**Crystals that contain phosphorus: density, mean nearest-neighbour distance and minimum direct gap**

I ran PBE+D3 calculations in SIESTA 5.4.2 on 8 crystals that contain phosphorus, and the table below collects their density, mean nearest-neighbour distance and minimum direct gap. Unlike the other columns, the mean atomic mass follows from the formula alone.

```
crystal      structure  density (g/cm³)  mean atomic mass (u)  mean nearest-neighbour distance (Å)  minimum direct gap (eV)
BaCaMg4P4         P2/m            2.864                    40                               2.6827                      1.3
NaZnP           P4/nmm            3.614                    40                               2.6251                      1.2
NaPTeSe           P3m1            3.410                    65                               2.5941                      0.2
Ga3InAsP3         Amm2            4.458                    61                               2.4178                      0.8
AlGa3P4           P3m1            3.577                    45                               2.3825                      1.5
AlP        zinc blende            2.314                    29                               2.3816                      3.4
ZnGeP2          Pna2_1            4.064                    50                               2.3547                      1.1
BP            wurtzite            2.927                    21                               1.9696                      2.8
```

The minimum direct gap is largest for AlP and smallest for NaPTeSe, at 3.4 eV and 0.2 eV respectively. Crystals with a larger minimum direct gap mostly have a lower mean atomic mass, though not in every case. Compare AlGa3P4 with NaZnP: AlGa3P4 has the larger minimum direct gap (1.5 eV versus 1.2 eV), but a mean atomic mass (45 u) that is higher than that of NaZnP (40 u).